This table holds calculated values of the distance to the site's neighbours, maximum gap near the Fermi level and substitution energy for 20 gallium-doped crystals. The calculations were done in the unnamed plane-wave code at the PBEsol level.

```
crystal,crystal structure,defect,mean distance to neighbours (Å),max. gap near the Fermi level (eV),substitution energy (eV)
Sc2Ge2O7,C2/m,"Ga-doped, cell of 33 atoms",1.832,4.0,2.1
Al8SbAs7,C2,"Ga-doped, cell of 32 atoms",2.496,1.2,0.2
TiSi2O6,C2,"Ga-doped, cell of 36 atoms",1.819,4.2,6.2
Si3N4,P31c,"Ga-doped, cell of 28 atoms",1.879,4.6,3.9
AlAuAsBr,Cc,"Ga-doped, cell of 32 atoms",2.655,1.4,0.5
AlPO4,I-4,"Ga-doped, cell of 30 atoms",1.822,5.5,3.1
Sr2TaAlO6,Fm-3m,"Ga-doped, cell of 40 atoms",1.946,3.7,3.2
Sn3N4,P31c,"Ga-doped, cell of 28 atoms",1.929,0.5,0.5
InCuSiSe4,I-4,"Ga-doped, cell of 35 atoms",2.416,1.0,0.3
SiO2,C222_1,"Ga-doped, cell of 36 atoms",1.815,5.3,5.8
MgZn5Te3S3,Pm,"Ga-doped, cell of 24 atoms",2.585,0.7,1.2
SiC,wurtzite,"Ga-doped, −0.75% biaxial strain in the (0001) plane, cell of 36 atoms",1.986,1.9,2.6
MnSiN2,Pna2_1,"Ga-doped, cell of 32 atoms",1.917,1.2,2.4
MgZn4CdO6,Cm,"Ga-doped, cell of 24 atoms",1.902,0.6,-0.3
Cu2O,Pn-3m,"Ga-doped, cell of 24 atoms",2.171,0.5,-0.1
ZnCu2GeS4,I-42m,"Ga-doped, cell of 40 atoms",2.285,0.5,-0.7
MgPbTeSe,R3m,"Ga-doped, cell of 28 atoms",3.034,0.3,0.7
MgCu2SiS4,Pmn2_1,"Ga-doped, cell of 32 atoms",2.267,1.7,0.5
CdS,wurtzite,"Ga-doped, cell of 36 atoms",2.376,1.0,0.7
BiFeO3,R3c,"Ga-doped, cell of 40 atoms",2.006,0.8,-1.3
```

For the maximum gap near the Fermi level, the two extremes are Ga-doped AlPO4, at 5.5 eV, and Ga-doped MgPbTeSe, at 0.3 eV. Crystals with a larger maximum gap near the Fermi level mostly have a higher substitution energy as well, although this is a tendency rather than a strict rule. An exception appears with Ga-doped BiFeO3 and Ga-doped MgPbTeSe. The substitution energy of Ga-doped BiFeO3 is lower (-1.3 eV, against 0.7 eV for Ga-doped MgPbTeSe), even though Ga-doped BiFeO3 has the larger maximum gap near the Fermi level (0.8 eV, against 0.3 eV). Averaged over the 8 crystals that contain oxygen, the maximum gap near the Fermi level is 3.1 eV, compared with 1.3 eV for the remaining crystals. The defect energies are for neutral defects, with atoms exchanged with the pure elements.